Table: work function and surface energy of films that contain germanium

This entry records the work function and surface energy of 12 films that contain germanium. The values came from PBE calculations run in CP2K 2026.2.

```
crystal           crystal structure    film  work function (eV)  surface energy (J/m²)
LaCu2Ge2(100)                I4/mmm   4.2 Å                3.86                    1.2
GeSn(100)                      Fmmm   5.5 Å                4.02                    0.4
MnFeGe4(100)                   I422  11.9 Å                4.15                    1.3
Ti3Pt3SiGe2(100)              I-4m2   6.3 Å                4.15                    2.0
LuNi2Ge2(100)                I4/mmm   4.0 Å                4.20                    1.3
HfPtGe2(100)                 Pmn2_1   7.7 Å                4.24                    1.4
NiPdGe(010)                    Amm2  22.2 Å                4.38                    1.5
VSiGe(110)                     F222   8.2 Å                4.43                    1.9
Co3PdGe4(100)                  C2/m  11.6 Å                4.45                    1.7
SiGe2Pb(100)                 Pmn2_1   4.2 Å                4.59                    0.6
RuGe(001)                     P2_13   7.3 Å                4.62                    1.6
CoNiSiGe(110)                  Pmm2   4.5 Å                4.82                    1.1
```

No clear relation between the surface energy and the work function was seen in this table.